For 11 crystals of four elements, the formation energy and Debye temperature were calculated with PBEsol in VASP 6.6.1 and collected in the table below. Calculations of this kind do not show whether a crystal can be made, and some of the crystals here exist only on paper.

| crystal | formation energy (eV/atom) | elastic Debye temperature (K) |
|---|---|---|
| AlGaInP3 (P3m1) | -0.36 | 386 |
| Tl2BiSbSe4 (C2/m) | -0.38 | 189 |
| Cd3HgSe3S (R3m) | -0.47 | 176 |
| Zr3TiNi4Sn4 (P-43m) | -0.70 | 396 |
| SrPdPtAs2 (P4/nmm) | -0.82 | 238 |
| BaSrLi2P2 (Imm2) | -0.97 | 354 |
| Cs2AgBiBr6 (Fm-3m) | -1.26 | 141 |
| CsRbPdCl6 (F-43m) | -1.27 | 155 |
| NaLi2Co3O6 (C2/m) | -1.50 | 687 |
| ZnCdW2O8 (P2) | -1.94 | 341 |
| Y2ScAlO6 (P-6m2) | -3.50 | 586 |

At the two ends of the range of formation energy stood AlGaInP3 with -0.36 eV/atom and Y2ScAlO6 with -3.50 eV/atom. The Debye temperature and the formation energy showed no clear relation in this table. Of the crystals in the table, 3 contain oxygen. Their mean formation energy was -2.31 eV/atom, against -0.78 eV/atom for the others.